In the table, calculated values of the gap between filled and empty levels and maximum shift of a host atom are given for 10 point defects in crystals that contain gallium. The calculations were performed with CP2K 2026.2 at the LDA level.

| crystal | crystal structure | defect | gap between filled and empty levels (eV) | max. shift of a host atom (Å) |
|---|---|---|---|---|
| AlGa2SbAs2 | Imm2 | Al vacancy, cell of 29 atoms | 0.000 | 0.506 |
| Al6GaSb2As5 | R3m | Cu interstitial, cell of 43 atoms | 0.000 | 0.114 |
| AlGaIn2As4 | R3m | In vacancy (site 1 of 2), cell of 31 atoms | 0.000 | 0.401 |
| Al2Ga2Sb3As | Pm | Ga-on-Sb antisite (site 1 of 3), cell of 32 atoms | 0.000 | 0.218 |
| Al2GaInSe6 | R3 | In interstitial, cell of 31 atoms | 0.000 | 0.543 |
| Al2GaAs3 | P3m1 | As-on-Ga antisite, cell of 24 atoms | 0.043 | 0.166 |
| GaAs | zinc blende | As-on-Ga antisite, cell of 32 atoms | 0.152 | 0.132 |
| Ga2In2AsP3 | R3m | P-on-As antisite, cell of 32 atoms | 0.238 | 0.066 |
| Ga3AlAs4 | P3m1 | Al-on-Ga antisite (site 1 of 3), cell of 32 atoms | 0.714 | 0.004 |
| GaInS2 | P-6m2 | In-on-Ga antisite, cell of 32 atoms | 0.944 | 0.158 |

The maximum shift of a host atom and the gap between filled and empty levels are found to change in opposite directions in most cases. Not every pair fits. For the As-on-Ga antisite in Al2GaAs3 the maximum shift of a host atom is 0.166 Å and the gap between filled and empty levels is 0.043 eV. For the Cu interstitial in Al6GaSb2As5 they are 0.114 Å and 0.000 eV. The gap between filled and empty levels of the As-on-Ga antisite in Al2GaAs3 is larger, although its maximum shift of a host atom is larger. An exception is likewise recorded for the In-on-Ga antisite in GaInS2 relative to the P-on-As antisite in Ga2In2AsP3. The larger maximum shift of a host atom belongs to the In-on-Ga antisite in GaInS2, at 0.158 Å against 0.066 Å, yet a gap between filled and empty levels of 0.944 eV is obtained for the In-on-Ga antisite in GaInS2, which is larger than the 0.238 eV of the P-on-As antisite in Ga2In2AsP3.